**Maximum gap near the Fermi level, maximum atomic spin moment and change in volume per atom of tantalum-doped crystals that contain oxygen**

Each row of the table is one of 14 tantalum-doped crystals that contain oxygen, and the columns give the maximum gap near the Fermi level, maximum atomic spin moment and change in volume per atom. All values come from calculations with r2SCAN, run in the unnamed plane-wave code.

\begin{tabular}{lrrrrr}
\hline
crystal & crystal structure & defect & max. gap near the Fermi level (eV) & max. spin moment of an atom (μB) & change in volume (\%) \\
\hline
Y2O3 & C2/m & Ta-doped, cell of 45 atoms & 3.608 & 0.8 & -0.948 \\
Hf2SiGeO8 & I-4m2 & Ta-doped, cell of 48 atoms & 4.386 & 0.2 & 1.519 \\
HfW2O8 & P-3m1 & Ta-doped, cell of 33 atoms & 4.080 & 0.6 & 0.649 \\
HfNb3O6 & R-3 & Ta-doped, cell of 40 atoms & 0.923 & 0.1 & -0.519 \\
Zr3HfO8 & Pmm2 & Ta-doped, cell of 24 atoms & 3.964 & 0.4 & -0.321 \\
Sr2Ti3O8 & C2/m & Ta-doped, cell of 26 atoms & 3.171 & 0.4 & 1.814 \\
MgMoO4 & C2/m & Ta-doped, cell of 24 atoms & 3.299 & 0.4 & 0.964 \\
Sr2ZnMoO6 & I4/m & Ta-doped, cell of 40 atoms & 2.378 & 0.1 & 0.319 \\
Na2MoO4 & spinel & Ta-doped, cell of 28 atoms & 4.451 & 0.2 & 1.216 \\
LiNbO3 & R3c & Ta-doped, cell of 70 atoms & 3.416 & 0.3 & 1.644 \\
CaMoO4 & I4\_1/a & Ta-doped, cell of 48 atoms & 3.519 & 0.1 & 0.002 \\
CaWO4 & I4\_1/a & Ta-doped, cell of 24 atoms & 4.287 & 0.2 & -0.272 \\
BiFeO3 & R3c & Ta-doped, cell of 40 atoms & 1.520 & 3.9 & -0.509 \\
ZrSiO4 & I4\_1/amd & Ta-doped, cell of 48 atoms & 4.120 & 0.6 & -0.388 \\
\hline
\end{tabular}

Ta-doped Sr2Ti3O8 has the largest change in volume per atom in this set, 1.814 %, while Ta-doped Y2O3 has the smallest, -0.948 %. In this table, the maximum atomic spin moment and the change in volume per atom show no clear relation to each other.